Results for substitution energy and distance to the site's neighbours of fluorine-doped crystals

For 14 fluorine-doped crystals, the substitution energy and distance to the site's neighbours were calculated with PBEsol using VASP 6.6.1, and the values are given below.

<table>
<tr><th>crystal</th><th>crystal structure</th><th>defect</th><th>substitution energy (eV)</th><th>mean distance to neighbours (Å)</th></tr>
<tr><td>InCu3O2</td><td>R-3m</td><td>F-doped, cell of 24 atoms</td><td>−0.377</td><td>2.5320</td></tr>
<tr><td>Li6BrCl5</td><td>P2/m</td><td>F-doped, cell of 24 atoms</td><td>−1.519</td><td>2.4243</td></tr>
<tr><td>TiSn3Se4S4</td><td>Cm</td><td>F-doped, cell of 24 atoms</td><td>−2.899</td><td>2.4014</td></tr>
<tr><td>Zr3HfCN3</td><td>P3m1</td><td>F-doped, cell of 32 atoms</td><td>−2.703</td><td>2.3952</td></tr>
<tr><td>YScO3</td><td>R32</td><td>F-doped, cell of 30 atoms</td><td>1.399</td><td>2.3693</td></tr>
<tr><td>TaN</td><td>NiAs type</td><td>F-doped, −1.5% biaxial strain in the (0001) plane, cell of 36 atoms</td><td>1.392</td><td>2.3118</td></tr>
<tr><td>WC</td><td>WC type</td><td>F-doped, −1.5% biaxial strain in the (0001) plane, cell of 36 atoms</td><td>1.447</td><td>2.2589</td></tr>
<tr><td>Nb2N</td><td>P-31m</td><td>F-doped, cell of 27 atoms</td><td>2.763</td><td>2.2439</td></tr>
<tr><td>Mg4ZnO5</td><td>R-3m</td><td>F-doped, cell of 40 atoms</td><td>1.379</td><td>2.2373</td></tr>
<tr><td>ZnCuO2</td><td>P3m1</td><td>F-doped, cell of 36 atoms</td><td>−1.273</td><td>2.2122</td></tr>
<tr><td>ZrGaH3</td><td>Cmcm</td><td>F-doped, cell of 30 atoms</td><td>−2.757</td><td>2.1868</td></tr>
<tr><td>MgZnO2</td><td>P-6m2</td><td>F-doped, cell of 32 atoms</td><td>0.468</td><td>2.1797</td></tr>
<tr><td>Cu2O</td><td>P4_2/nnm</td><td>F-doped, +0.8% biaxial strain in the (001) plane, cell of 24 atoms</td><td>1.456</td><td>1.9954</td></tr>
<tr><td>WMoO6</td><td>P4mm</td><td>F-doped, cell of 32 atoms</td><td>−1.268</td><td>1.9765</td></tr>
</table>

The distance to the site's neighbours does not follow the substitution energy in any clear way here. The smallest distance to the site's neighbours was calculated for F-doped WMoO6 and the largest for F-doped InCu3O2, with values of 1.9765 Å and 2.5320 Å respectively. The defect energies are calculated for neutral defects, with atoms exchanged with the pure elements.